Tabulated maximum instantaneous d-shell moment and maximum lasting d-shell moment for crystals that contain aluminium

The following table gives the calculated maximum instantaneous d-shell moment and maximum lasting d-shell moment of 19 crystals that contain aluminium. The calculations were carried out with PBEsol+DMFT in w2dynamics 1.1.5 on the bands of Quantum ESPRESSO 7.5. All calculations were performed on structures that had been relaxed with PBEsol beforehand. The calculations assume a paramagnet at 600 K. It should be borne in mind that the mean atomic mass is determined by the chemical formula alone and was not calculated.

| crystal | structure | max. instantaneous moment of a d shell (μB) | mean atomic mass (u) | max. lasting moment of a d shell (μB) |
|---|---|---|---|---|
| VAl3 | I4/mmm | 1.84 | 32.97 | 0.17 |
| NbAlN2 | P3m1 | 1.64 | 36.98 | 0.14 |
| Mn3Al4 | Immm | 2.86 | 38.96 | 2.34 |
| MnAl | CsCl type | 2.57 | 40.96 | 1.97 |
| MnAl | P4/mmm | 2.75 | 40.96 | 2.25 |
| Mn4Al5Fe | P4/mmm | 2.75 | 41.05 | 2.24 |
| Mn4Al3 | I4/mmm | 2.07 | 42.96 | 0.44 |
| Al3Fe4Ni | Cmmm | 1.82 | 45.38 | 0.65 |
| Al3Fe2Ni3 | Amm2 | 2.56 | 46.09 | 2.28 |
| Mn5Al2 | R-3m | 2.65 | 46.95 | 2.02 |
| Mn3Al | Cu3Au type | 2.60 | 47.95 | 1.87 |
| AlNi3 | Cu3Au type | 1.00 | 50.77 | 0.15 |
| Ti4Al3CoCu8 | P4/mmm | 1.69 | 52.48 | 0.74 |
| Mn6AlGa | P4/mmm | 2.45 | 53.29 | 1.58 |
| AlCo3Ni4 | P2/m | 1.60 | 54.82 | 0.87 |
| Nb2AlN | R-3m | 1.69 | 56.70 | 0.12 |
| AlCoCuRu | P4mm | 1.50 | 62.63 | 0.51 |
| MnAlNiIr | Pmmm | 3.75 | 83.21 | 3.60 |
| TaAlCoPt | P4mm | 1.40 | 115.49 | 0.25 |

As a rule, though not without exceptions, the crystals with the larger maximum instantaneous d-shell moments are also those with the larger maximum lasting d-shell moments. An exception is provided by VAl3 and AlCo3Ni4. The maximum instantaneous d-shell moment is larger for VAl3, at 1.84 μB compared with 1.60 μB, yet the maximum lasting d-shell moment of VAl3 is smaller, at 0.17 μB compared with 0.87 μB. A mean maximum instantaneous d-shell moment of 2.72 μB is obtained for the 9 crystals that contain manganese, as compared with 1.67 μB for the others.